Comparing density and mean nearest-neighbour distance in crystals of space group P6_3/mmc

Here we look at 10 crystals of space group P6_3/mmc. For each one, the table gives the density and mean nearest-neighbour distance, calculated with EAM using LAMMPS.

| crystal | density (g/cm³) | mean nearest-neighbour distance (Å) |
|---|---|---|
| Co2Pd | 9.8 | 2.445 |
| Fe2Pd | 9.2 | 2.472 |
| Co | 8.7 | 2.508 |
| Co3Mo | 9.3 | 2.566 |
| Al | 2.7 | 2.839 |
| ZrAl2 | 4.3 | 2.821 |
| AgPb3 | 11.3 | 3.288 |
| Ti3Ag | 5.8 | 2.932 |
| TaPd3 | 13.2 | 2.791 |
| CoPd3 | 11.2 | 2.670 |

The crystal with the largest mean nearest-neighbour distance is AgPb3 (3.288 Å), and the one with the smallest mean nearest-neighbour distance is Co2Pd (2.445 Å). In this table, the density and the mean nearest-neighbour distance do not seem to be related in any clear way.